For 7 crystals of space group Pmmm that contain silicon, we report the volume per atom, Fermi velocity and density of states near the Fermi level as obtained from calculations with LAK, run in VASP. Unlike the other columns, the mean atomic mass is not calculated in these runs. It is derived from the formula alone.

```
crystal  volume per atom (Å³)  mean Fermi velocity (×10⁵ m/s)  DOS within 0.2 eV of the Fermi level (states/eV per atom)  mean atomic mass (u)
Ti2SiGe                 15.57                           4.111                                                        0.5                 49.11
TaNbSi2                 15.98                           7.923                                                        0.4                 82.51
TiPtSi2                 14.34                           4.998                                                        0.5                 74.78
TaVSi2                  14.54                           6.011                                                        0.5                 72.02
Zr2SiGe                 19.38                           4.940                                                        0.4                 70.79
Ta2SiGe                 16.59                           7.960                                                        0.4                115.65
Hf2SiGe                 18.62                           5.583                                                        0.4                114.42
```

The volume per atom is largest for Zr2SiGe, with 19.38 Å³, and smallest for TiPtSi2, with 14.34 Å³. The volumes per atom and densities of states near the Fermi level in the table broadly move in opposite directions, so that a crystal with a larger volume per atom usually has a lower density of states near the Fermi level. In the series Ti2SiGe 15.57 Å³, Zr2SiGe 19.38 Å³, Hf2SiGe 18.62 Å³, where only one element changes as it moves down its group, the volume per atom does not change in one direction throughout.